Computed volume per atom and formation energy for crystals of space group R3c that contain selenium

We calculated the volume per atom and formation energy of 6 crystals of space group R3c that contain selenium using PBE as implemented in Quantum ESPRESSO, and the results are collected in the following table. The mean atomic mass requires no calculation, as it is fixed by the chemical formula.

```
crystal	volume per atom (Å³)	mean atomic mass (u)	formation energy (eV/atom)
Ag3PSe3	24.594	84	-0.064
Ag3AsSe3	24.960	91	-0.093
Ag3SbSe3	25.955	97	-0.133
Ag3BiSe3	25.655	110	-0.158
LiNbSe3	22.428	67	-0.753
TiCrSe3	20.228	67	-0.784
```

Of all entries, Ag3SbSe3 shows the largest volume per atom, 25.955 Å³, and TiCrSe3 the smallest, 20.228 Å³. In general, a higher mean atomic mass goes along with a larger volume per atom in this set. Not all pairs follow the trend. For Ag3BiSe3, the mean atomic mass is higher than for Ag3SbSe3 (110 u against 97 u), while the volume per atom of Ag3BiSe3 (25.655 Å³) is smaller than that of Ag3SbSe3 (25.955 Å³). The volume per atom shows no monotonic trend along the series Ag3PSe3 24.594 Å³, Ag3AsSe3 24.960 Å³, Ag3SbSe3 25.955 Å³, Ag3BiSe3 25.655 Å³, where only one element changes, moving down its group.